This entry covers 8 molybdenum-doped crystals. Their gap between filled and empty levels and maximum atomic spin moment were calculated with r2SCAN, using GPAW.

| crystal | crystal structure | defect | gap between filled and empty levels (eV) | max. spin moment of an atom (μB) |
|---|---|---|---|---|
| CdSb2O6 | P-31m | Mo-doped, cell of 27 atoms | 0.3 | 0.78 |
| NbCu3Se4 | P-43m | Mo-doped, cell of 32 atoms | 0.0 | 0.70 |
| NbAsO5 | P4/nmm | Mo-doped, cell of 28 atoms | 0.0 | 0.52 |
| KVH3 | cubic perovskite | Mo-doped, cell of 40 atoms | 0.0 | 2.53 |
| SnO2 | P4_2/mnm | Mo-doped, cell of 24 atoms | 0.0 | 1.62 |
| NbAlO4 | Cmmm | Mo-doped, +2% biaxial strain in the (001) plane, cell of 24 atoms | 0.8 | 0.70 |
| Cu2ZnSnSe4 | I-42m | Mo-doped, cell of 40 atoms | 0.2 | 1.59 |
| YNbO4 | P2/c | Mo-doped, cell of 24 atoms | 0.6 | 0.80 |

Of all entries, Mo-doped KVH3 shows the largest maximum atomic spin moment (2.53 μB). The smallest maximum atomic spin moment belongs to Mo-doped NbAsO5 (0.52 μB). In this set, the maximum atomic spin moment does not follow the gap between filled and empty levels in any clear way. Split the table into the 4 crystals that contain niobium and the rest. The mean maximum atomic spin moment is 0.68 μB for the first group and 1.63 μB for the second.